Table of crystals of space group I4/mmm with Fermi velocity and mean nearest-neighbour distance

The table lists the Fermi velocity and mean nearest-neighbour distance of 12 crystals of space group I4/mmm. All values were calculated with PBEsol in VASP.

```
crystal  mean Fermi velocity (×10⁵ m/s)  mean nearest-neighbour distance (Å)
ScCu2                             5.001                                 2.64
CoAg2                             2.928                                 2.69
InHg3                            12.219                                 3.08
BaN2                              5.454                                 1.71
Ta2PtRu                           5.716                                 2.79
La                                4.101                                 3.56
GaSe                              4.529                                 2.49
ScCu3                             4.984                                 2.66
Ti2AlCu                           3.227                                 2.73
AgSn2                             9.825                                 3.01
Pt2Rh                             3.701                                 2.71
MnGaNi2                           4.364                                 2.50
```

Sort the crystals by Fermi velocity. The mean nearest-neighbour distance then follows no clear trend. The Fermi velocity ranges from 2.928 ×10⁵ m/s for CoAg2 to 12.219 ×10⁵ m/s for InHg3.